With PBEsol in Quantum ESPRESSO, the static permittivity, formation energy, electronic permittivity and basal-plane phonon-limited electron mobility at 300 K were calculated for 7 crystals that contain selenium. The results are listed in the table. For the mobility, the bands were fitted to HSE06 in VASP, and the electron–phonon couplings come from a GGA in Quantum ESPRESSO.

```json
[
  {"crystal": "ZnBeTeSe", "structure": "P3m1", "static relative permittivity": 9, "formation energy (eV/atom)": -0.52, "electronic relative permittivity": 7.43, "basal-plane phonon-limited electron mobility at 300 K (cm²/(V s))": 780.78},
  {"crystal": "MgSe", "structure": "NiAs type", "static relative permittivity": 15, "formation energy (eV/atom)": -1.25, "electronic relative permittivity": 6.78, "basal-plane phonon-limited electron mobility at 300 K (cm²/(V s))": 113.49},
  {"crystal": "Zn2SeS", "structure": "P-4m2", "static relative permittivity": 10, "formation energy (eV/atom)": -0.74, "electronic relative permittivity": 6.74, "basal-plane phonon-limited electron mobility at 300 K (cm²/(V s))": 543.37},
  {"crystal": "MgZnSe2", "structure": "P3m1", "static relative permittivity": 9, "formation energy (eV/atom)": -0.92, "electronic relative permittivity": 6.03, "basal-plane phonon-limited electron mobility at 300 K (cm²/(V s))": 481.33},
  {"crystal": "MgZnSeS", "structure": "P3m1", "static relative permittivity": 8, "formation energy (eV/atom)": -0.97, "electronic relative permittivity": 5.56, "basal-plane phonon-limited electron mobility at 300 K (cm²/(V s))": 309.89},
  {"crystal": "MgBeSe2", "structure": "P3m1", "static relative permittivity": 8, "formation energy (eV/atom)": -0.90, "electronic relative permittivity": 5.56, "basal-plane phonon-limited electron mobility at 300 K (cm²/(V s))": 331.27},
  {"crystal": "MgSe", "structure": "wurtzite", "static relative permittivity": 7, "formation energy (eV/atom)": -1.22, "electronic relative permittivity": 4.77, "basal-plane phonon-limited electron mobility at 300 K (cm²/(V s))": 293.20}
]
```

The basal-plane phonon-limited electron mobility at 300 K ranges from 113.49 cm²/(V s) for MgSe (NiAs type) to 780.78 cm²/(V s) for ZnBeTeSe. In most cases, a higher basal-plane phonon-limited electron mobility at 300 K goes with a higher formation energy. Exceptions may occur. MgZnSe2 is an exception. Its basal-plane phonon-limited electron mobility at 300 K is higher than that of MgBeSe2 (481.33 cm²/(V s) against 331.27 cm²/(V s)). Yet its formation energy, −0.92 eV/atom, is lower than that of MgBeSe2, −0.90 eV/atom. The crystals that contain zinc number 4. A mean basal-plane phonon-limited electron mobility at 300 K of 528.84 cm²/(V s) is found for them, against 245.99 cm²/(V s) for the rest.